The substitution energy and distance to the site's neighbours of 9 vanadium-doped crystals fill the table below. None of these numbers is measured. MACE computes them all with MACE-MPA-0.

| crystal | crystal structure | defect | substitution energy (eV) | mean distance to neighbours (Å) |
|---|---|---|---|---|
| HfTi2N3 | I4/mmm | V-doped, cell of 30 atoms | 1.504 | 2.1435 |
| HfN | rock salt | V-doped, cell of 32 atoms | 1.417 | 2.2409 |
| PbTe | rock salt | V-doped, cell of 32 atoms | 1.120 | 3.0042 |
| Ti3W3C5 | Cm | V-doped, cell of 33 atoms | 0.855 | 2.0973 |
| HfZn2 | cubic Laves | V-doped, cell of 24 atoms | 0.571 | 3.0284 |
| TaSe2 | – | V-doped, sheet, cell of 36 atoms | 0.095 | 2.5466 |
| WSi2 | I4/mmm | V-doped, −1.2% biaxial strain in the (001) plane, cell of 27 atoms | −0.327 | 2.5684 |
| Al | I4/mmm | V-doped, cell of 36 atoms | −0.664 | 2.7864 |
| Hf2Si3C5 | R3m | V-doped, cell of 30 atoms | −1.312 | 1.9168 |

No crystal here has a substitution energy above that of V-doped HfTi2N3, 1.504 eV, and none falls below that of V-doped Hf2Si3C5, −1.312 eV. In these crystals, the substitution energy does not follow the distance to the site's neighbours in any clear way. Each defect is neutral, and its energy describes the exchange of atoms with the pure elements.